**Crystals of three elements: densities of states near the Fermi level**

We calculate the densities of states near the Fermi level of 9 crystals of three elements with WC+SOC in Elk, and the following table reports the results. The crystal structures used here come from an earlier relaxation with PBEsol. Unlike the other columns, the mean atomic mass requires no calculation, since the formula determines it.

```
crystal,mean atomic mass (u),DOS within 0.2 eV of the Fermi level (states/eV per atom)
YCoS3 (cubic perovskite),49,1.056
CaMnPb (P4/nmm),101,0.840
CaMnSn (P4/nmm),71,0.803
YMoSi (P4/nmm),71,0.768
Li2InAg (Heusler),59,0.304
Li2AgGe (Heusler),49,0.297
MnPtSb (half-Heusler),124,0.269
MnPdSb (half-Heusler),94,0.268
CaFeO3 (cubic perovskite),29,0.230
```

For the density of states near the Fermi level, YCoS3 marks the upper end of the table at 1.056 states/eV per atom, and CaFeO3 marks the lower end at 0.230 states/eV per atom. Across the table, the density of states near the Fermi level and the mean atomic mass vary without a recognizable pattern.